**A table of transverse speed of sound, mean nearest-neighbour distance, formation energy and shear modulus for crystals that contain titanium**

I ran SevenNet-l3i5 calculations in SevenNet for 8 crystals that contain titanium, and the table below gives the transverse speed of sound, mean nearest-neighbour distance, formation energy and shear modulus that came out of them.

| crystal | structure | transverse speed of sound (km/s) | mean nearest-neighbour distance (Å) | formation energy (eV/atom) | shear modulus (GPa) |
|---|---|---|---|---|---|
| HfTiBr6 | Fm-3m | 2.07 | 2.623 | -1.257 | 17 |
| TiAl6W | P4/mmm | 2.59 | 2.699 | -0.320 | 36 |
| TiNiGe | half-Heusler | 2.82 | 2.436 | -0.711 | 53 |
| Ti2Ta3NbN6 | P-6m2 | 3.40 | 2.184 | -1.294 | 124 |
| TiCrN2 | P4/mmm | 3.90 | 2.090 | -1.090 | 87 |
| Ba2ZrTiO6 | Fm-3m | 3.91 | 2.204 | -3.162 | 91 |
| ZrHfTi2N4 | C2/m | 3.92 | 2.180 | -1.733 | 124 |
| Mg2ZrTiO6 | P4/mmm | 4.28 | 2.124 | -2.434 | 68 |

The mean shear modulus is 112 GPa for the 3 crystals that contain nitrogen and 53 GPa for all the others. The shear modulus follows the transverse speed of sound fairly well, in the sense that crystals whose transverse speed of sound is higher mostly have a higher shear modulus too. An example that does not follow the pattern is Mg2ZrTiO6, whose transverse speed of sound of 4.28 km/s exceeds the 3.40 km/s of Ti2Ta3NbN6, while the shear modulus of Mg2ZrTiO6 (68 GPa) is lower than that of Ti2Ta3NbN6 (124 GPa).

Whether all of these crystals can be made is not something these calculations can tell, and some of them exist only on paper so far.